## Lattice parameter b, density and mean nearest-neighbour distance for crystals of space group Pbam that contain oxygen

The data cover 10 crystals of space group Pbam that contain oxygen. Their lattice parameter b, density and mean nearest-neighbour distance were computed in VASP 6.6.1 at the PBEsol level.

```json
[
  {"crystal": "Ba2PbO4", "b (Å)": 10.576, "density (g/cm³)": 7.384, "mean nearest-neighbour distance (Å)": 2.331},
  {"crystal": "Sr2PbO4", "b (Å)": 10.086, "density (g/cm³)": 6.812, "mean nearest-neighbour distance (Å)": 2.285},
  {"crystal": "Ca2PbO4", "b (Å)": 9.778, "density (g/cm³)": 6.080, "mean nearest-neighbour distance (Å)": 2.231},
  {"crystal": "Sr2Mn2O5", "b (Å)": 10.800, "density (g/cm³)": 5.421, "mean nearest-neighbour distance (Å)": 2.053},
  {"crystal": "Mg2SnO4", "b (Å)": 9.826, "density (g/cm³)": 4.919, "mean nearest-neighbour distance (Å)": 2.035},
  {"crystal": "Zn2SnO4", "b (Å)": 9.575, "density (g/cm³)": 6.407, "mean nearest-neighbour distance (Å)": 1.955},
  {"crystal": "Cd2SiO4", "b (Å)": 9.632, "density (g/cm³)": 6.931, "mean nearest-neighbour distance (Å)": 1.940},
  {"crystal": "Al2Ga2Bi2O9", "b (Å)": 8.221, "density (g/cm³)": 6.761, "mean nearest-neighbour distance (Å)": 1.898},
  {"crystal": "Al4Bi2O9", "b (Å)": 8.151, "density (g/cm³)": 6.215, "mean nearest-neighbour distance (Å)": 1.858},
  {"crystal": "Zn2SiO4", "b (Å)": 9.368, "density (g/cm³)": 5.772, "mean nearest-neighbour distance (Å)": 1.855}
]
```

The largest lattice parameter b in the table belongs to Sr2Mn2O5, at 10.800 Å. The smallest belongs to Al4Bi2O9, at 8.151 Å. The lattice parameter b mostly rises with the mean nearest-neighbour distance. Crystals with a larger mean nearest-neighbour distance usually show a larger lattice parameter b. Sr2PbO4 and Sr2Mn2O5 go against this tendency. Sr2PbO4 has the larger mean nearest-neighbour distance of the two (2.285 Å against 2.053 Å). Yet its lattice parameter b is smaller (10.086 Å against 10.800 Å). The 3 crystals that contain lead have a mean lattice parameter b of 10.147 Å. The other crystals have a mean of 9.368 Å. In the series Ca2PbO4 9.778 Å, Sr2PbO4 10.086 Å, Ba2PbO4 10.576 Å, only one element changes, moving down its group. The lattice parameter b increases every time.